For 8 crystals of space group Pmc2_1 that contain arsenic, the table gives the density, mean nearest-neighbour distance and lattice parameter b as calculated with PBEsol in GPAW 26.7.0. We obtain the mean atomic mass from the formula alone, not from the calculations.

```json
[
  {"crystal": "Mn2AsP", "density (g/cm³)": 7.076, "mean atomic mass (u)": 53.94, "mean nearest-neighbour distance (Å)": 2.284, "b (Å)": 5.906},
  {"crystal": "GaNi2As", "density (g/cm³)": 8.224, "mean atomic mass (u)": 65.51, "mean nearest-neighbour distance (Å)": 2.332, "b (Å)": 5.680},
  {"crystal": "AlInAs2", "density (g/cm³)": 4.782, "mean atomic mass (u)": 72.91, "mean nearest-neighbour distance (Å)": 2.499, "b (Å)": 7.171},
  {"crystal": "Al2AsP", "density (g/cm³)": 3.059, "mean atomic mass (u)": 39.96, "mean nearest-neighbour distance (Å)": 2.393, "b (Å)": 6.818},
  {"crystal": "ZrAsP", "density (g/cm³)": 6.262, "mean atomic mass (u)": 65.71, "mean nearest-neighbour distance (Å)": 2.645, "b (Å)": 8.868},
  {"crystal": "GaAlAs2", "density (g/cm³)": 4.452, "mean atomic mass (u)": 61.64, "mean nearest-neighbour distance (Å)": 2.457, "b (Å)": 6.938},
  {"crystal": "Co2AsP", "density (g/cm³)": 7.690, "mean atomic mass (u)": 55.94, "mean nearest-neighbour distance (Å)": 2.227, "b (Å)": 5.645},
  {"crystal": "CuAgAs2S2", "density (g/cm³)": 5.129, "mean atomic mass (u)": 64.23, "mean nearest-neighbour distance (Å)": 2.303, "b (Å)": 5.662}
]
```

The lattice parameter b and the mean nearest-neighbour distance mostly go up together in this table. Mn2AsP and GaNi2As break the tendency. The lattice parameter b is larger for Mn2AsP (5.906 Å, against 5.680 Å), while the mean nearest-neighbour distance is smaller for Mn2AsP (2.284 Å, against 2.332 Å). ZrAsP has the largest lattice parameter b in the table, 8.868 Å, and Co2AsP has the smallest lattice parameter b, 5.645 Å.